The following table covers 7 point defects in crystals that contain nitrogen and gives their gap between filled and empty levels and maximum atomic spin moment as calculated with MS2 in GPAW. We relax all structures with PBEsol before these calculations.

```
crystal,crystal structure,defect,gap between filled and empty levels (eV),max. spin moment of an atom (μB)
Si3Ge3N8,R3,"N vacancy (next to 3 Ge), cell of 27 atoms",0.000,0.1
Al2GaInN4,Pm,"N vacancy (site 3 of 4), cell of 31 atoms",0.000,0.1
Ge3N4,Fd-3m,16.7% In,0.000,0.1
AlGa2N3,Cm,"Ga vacancy (site 4 of 4), cell of 23 atoms",0.105,0.3
Ga5InN6,R3,"Ni-doped, cell of 24 atoms",0.662,1.8
GaAlN2,C222,"N interstitial, −1.5% biaxial strain in the (110) plane, cell of 33 atoms",0.869,0.2
YAl2GaN4,P-42m,"Y vacancy, cell of 31 atoms",0.902,0.2
```

The maximum atomic spin moment and the gap between filled and empty levels mostly increase together across the table. Compare Ni-doped Ga5InN6 and the Y vacancy in YAl2GaN4. The maximum atomic spin moment of Ni-doped Ga5InN6 is larger, 1.8 μB against 0.2 μB, yet its gap between filled and empty levels of 0.662 eV is smaller than the 0.902 eV of the Y vacancy in YAl2GaN4.